I run PBEsol calculations in the unnamed plane-wave code for 20 point defects in crystals that contain germanium, and the table shows the resulting distance to the site's neighbours and maximum atomic spin moment.

| crystal | crystal structure | defect | mean distance to neighbours (Å) | max. spin moment of an atom (μB) |
|---|---|---|---|---|
| GeSb2Te4 | – | Cd-doped, sheet, cell of 28 atoms | 3.0005 | 0.06 |
| GeTe | R3m | Re-doped, cell of 54 atoms | 2.7172 | 0.41 |
| NiPdGe | P4/nmm | 25% Fe | 2.5938 | 0.84 |
| Fe3Ge | P6_3/mmc | Mn-doped, cell of 24 atoms | 2.5305 | 2.14 |
| SiGe | zinc blende | Nb-doped, cell of 54 atoms | 2.5128 | 0.60 |
| Ge | diamond | Mo-doped, cell of 54 atoms | 2.4674 | 1.29 |
| SiGe4 | I-4m2 | Mn-doped, cell of 30 atoms | 2.4096 | 3.04 |
| MgSc2GeO6 | P2_1/c | P-doped, cell of 40 atoms | 2.3994 | 0.30 |
| Sr2GeO4 | Ama2 | La-doped, cell of 28 atoms | 2.2608 | 0.16 |
| Hf3Ge3N8 | Imm2 | 3.12% C | 2.1497 | 0.33 |
| YNbGe2O8 | I-4 | In-doped, cell of 24 atoms | 2.1307 | 0.12 |
| Zr3GeO8 | Cmmm | N-doped, cell of 24 atoms | 2.1091 | 0.57 |
| MgGeN2 | Pna2_1 | In-doped, cell of 32 atoms | 2.1061 | 0.13 |
| Si3GeO8 | Immm | Bi-doped, cell of 48 atoms | 2.0979 | 0.13 |
| Si7Ge2SnC6 | Pm | Fe-doped, cell of 32 atoms | 1.9887 | 1.99 |
| CaGe2O5 | P-1 | Ga-doped, cell of 32 atoms | 1.9757 | 0.22 |
| MgZnGe2O6 | R3 | N-doped, cell of 40 atoms | 1.9730 | 0.53 |
| Mg2HfGeO6 | R3 | Al-doped, cell of 40 atoms | 1.9432 | 0.12 |
| Ge3N4 | I-43d | 6.25% C | 1.9016 | 0.40 |
| Si2Ge3SnN8 | Pm | C-doped, cell of 28 atoms | 1.8892 | 0.38 |

In this table, the maximum atomic spin moment does not follow the distance to the site's neighbours in any clear way. Compare Fe-doped Si7Ge2SnC6 and Ga-doped CaGe2O5. Their distance to the site's neighbours is nearly equal, 1.9887 Å against 1.9757 Å, yet the maximum atomic spin moment is 1.99 μB for the one and 0.22 μB for the other.